I used SIESTA with WC to calculate the volume per atom, basal-plane product of resistivity and mean free path, density of states near the Fermi level and basal-plane Drude plasma energy of 8 elemental crystals, and the table lists the results.

| crystal | structure | volume per atom (Å³) | basal-plane product of resistivity and mean free path (×10⁻¹⁶ Ω m²) | DOS within 0.2 eV of the Fermi level (states/eV per atom) | basal-plane Drude plasma energy (eV) |
|---|---|---|---|---|---|
| Sn | I4_1/amd | 27.5 | 8.0 | 0.476 | 9.364 |
| Li | bcc | 20.1 | 9.4 | 0.473 | 6.771 |
| Na | bcc | 36.4 | 14.0 | 0.434 | 6.195 |
| Mg | hcp | 22.5 | 10.0 | 0.418 | 7.473 |
| Al | hcp | 16.3 | 5.0 | 0.410 | 12.495 |
| Ag | hcp | 16.9 | 8.1 | 0.272 | 9.191 |
| Cd | hcp | 20.5 | 13.4 | 0.216 | 7.443 |
| Zn | hcp | 13.5 | 10.9 | 0.163 | 8.379 |

At 36.4 Å³, the volume per atom of Na is the largest in the set. The smallest volume per atom belongs to Zn, with 13.5 Å³. Where one crystal has a larger volume per atom than another, its density of states near the Fermi level is in most cases higher too. Mg does not fit this tendency: its volume per atom is larger than that of Li (22.5 Å³ against 20.1 Å³), yet its density of states near the Fermi level is lower (0.418 states/eV per atom against 0.473 states/eV per atom).